Minimum optical phonon frequency and Debye temperature for a set of crystals of two elements

Listed here are 7 crystals of two elements with their minimum optical phonon frequency and Debye temperature, all calculated at the PET-OMAD-S level using UPET 0.3.1.

```
crystal,structure,min. optical phonon at Γ (cm⁻¹),elastic Debye temperature (K)
Ti2W3,C2/m,106.14,280.5
GeSn,wurtzite,37.17,226.8
ZnNi,P4/mmm,219.75,424.9
RuAs4,P-1,96.60,394.2
TiAl3,Cmmm,137.17,531.0
IrRu,WC type,181.12,457.8
Ba3Ge2,P4_32_12,30.36,175.3
```

At the top end, ZnNi reaches a minimum optical phonon frequency of 219.75 cm⁻¹, and at the bottom end Ba3Ge2 has 30.36 cm⁻¹. Crystals with a higher Debye temperature tend to have a higher minimum optical phonon frequency as well. Not every pair fits. TiAl3 has a Debye temperature of 531.0 K and ZnNi one of 424.9 K, yet the minimum optical phonon frequency of TiAl3 (137.17 cm⁻¹) is lower than that of ZnNi (219.75 cm⁻¹).